VASP calculations with LDA gave the effective electron mass and band gap of the 11 crystals that contain sulfur set out in the table. Before these calculations, all structures were relaxed with PBE. The column of mean atomic mass comes from the chemical formula, not from the calculations.

```
crystal,structure,electron mass (mₑ),band gap (eV),mean atomic mass (u)
PbAs2S4,Pnma,0.25,0.7,69.3
MgPbSeS,R3m,0.37,1.6,85.6
ZnPbSeS,R3m,0.27,1.0,95.9
Li3Bi2PS6,P-3m1,0.24,0.4,55.2
CsS2O6,R-3m,0.26,0.7,32.6
Y2SO2,P-3m1,0.67,2.8,48.4
Al3GaS6,R3,0.67,1.7,34.3
Ge2CSO,Cc,0.35,1.4,41.1
Ag4GeCS6,Cm,0.48,0.6,59.0
HfS2O6,Pa-3,1.09,3.9,37.6
Al2CS,P3m1,0.39,1.6,24.5
```

- By and large, the effective electron mass rises with the band gap. Crystals whose band gap is larger tend to have an effective electron mass that is larger.
- Compare ZnPbSeS and Ag4GeCS6. Although ZnPbSeS has the larger band gap (1.0 eV, with 0.6 eV for Ag4GeCS6), its effective electron mass is smaller, at 0.27 mₑ against 0.48 mₑ.
- Of the crystals listed, HfS2O6 has the largest effective electron mass, at 1.09 mₑ, whilst Li3Bi2PS6 has the smallest, at 0.24 mₑ.